Calculated volume per atom and density for crystals of space group Cm that contain phosphorus

The table lists volume per atom and density for 12 crystals of space group Cm that contain phosphorus. All values were calculated with PBEsol in VASP 6.6.1.

| crystal | volume per atom (Å³) | density (g/cm³) |
|---|---|---|
| TaNb3AsP3 | 15.911 | 8.2 |
| Ga3BiSbP | 26.313 | 6.0 |
| In4Sb2AsP | 30.484 | 5.5 |
| In4As3P | 27.507 | 5.4 |
| Ga2In4SbAs2P3 | 25.759 | 5.2 |
| Ga3In3Sb2AsP3 | 25.839 | 5.2 |
| AlIn3Sb2P2 | 28.290 | 5.0 |
| Al3In3P2N4 | 15.465 | 4.9 |
| Al3Ga3Sb5P | 27.355 | 4.7 |
| Al2Ga4AsP5 | 20.610 | 3.8 |
| Al3Ga2InP5N | 19.164 | 3.6 |
| Ca2Si2As2PBr3 | 26.120 | 3.5 |

At the top of the range is In4Sb2AsP, with the largest volume per atom: 30.484 Å³. At the bottom is Al3In3P2N4, with 15.465 Å³. Density and volume per atom do not follow each other in any clear way in this set. To find the density, divide the mean atomic mass by the volume per atom. Taking mass in u and volume in Å³, a factor of 1.6605 converts the result to g/cm³.